Crystals of space group R-3 compared by volume per atom and band gap

For 8 crystals of space group R-3, the volume per atom and band gap below were calculated with rSCAN in VASP.

```
crystal    volume per atom (Å³)  band gap (eV)
Al2O3                       8.9            6.9
MgAg2C2O6                  10.9            1.9
LiPtF6                     11.6            0.0
LiBiO3                     12.4            1.6
CdSnO3                     13.1            1.8
CaSnO3                     13.4            3.7
Sc2SnPbO6                  14.1            3.7
Ti2SnPbO6                  15.5            2.1
```

In this table, volume per atom and band gap show no clear relation. The largest band gap belongs to Al2O3, at 6.9 eV, and the smallest band gap to LiPtF6, at 0.0 eV. These results say nothing about whether each crystal can be made. Some exist only on paper.